Maximum atomic spin moment and density of states near the Fermi level of films with (110) faces, a worked exercise

Consider the following 6 films with (110) faces. Their maximum atomic spin moment and density of states near the Fermi level were calculated using FLEUR MaX-R8.1 at the LDA level, and the results are given in the table. All geometries were taken from earlier relaxations with PBEsol.

| crystal | crystal structure | film | max. spin moment of an atom (μB) | DOS within 0.2 eV of the Fermi level (states/eV per atom) |
|---|---|---|---|---|
| Ti2ZnAg(110) | P4/mmm | 8.0 Å | 0.56 | 1.46 |
| AlCo2Ru(110) | – | 8 Å, Ru at the surface | 1.01 | 1.34 |
| AlFe(110) | CsCl type | 10.1 Å | 1.69 | 1.07 |
| CoNi(110) | P4/mmm | 8.6 Å | 1.83 | 1.39 |
| FePt(110) | P4/mmm | 7.6 Å | 2.99 | 1.17 |
| MnZn(110) | CsCl type | 10.4 Å | 3.15 | 0.88 |

Crystals with a larger maximum atomic spin moment tend, on the whole, to have a lower density of states near the Fermi level. This does not hold for every pair. Although the maximum atomic spin moment of CoNi(110) (1.83 μB) is larger than that of AlCo2Ru(110) (1.01 μB), the density of states near the Fermi level of CoNi(110) is higher: 1.39 states/eV per atom against 1.34 states/eV per atom. Of all the crystals listed, Ti2ZnAg(110) has the highest density of states near the Fermi level (1.46 states/eV per atom) and MnZn(110) the lowest (0.88 states/eV per atom).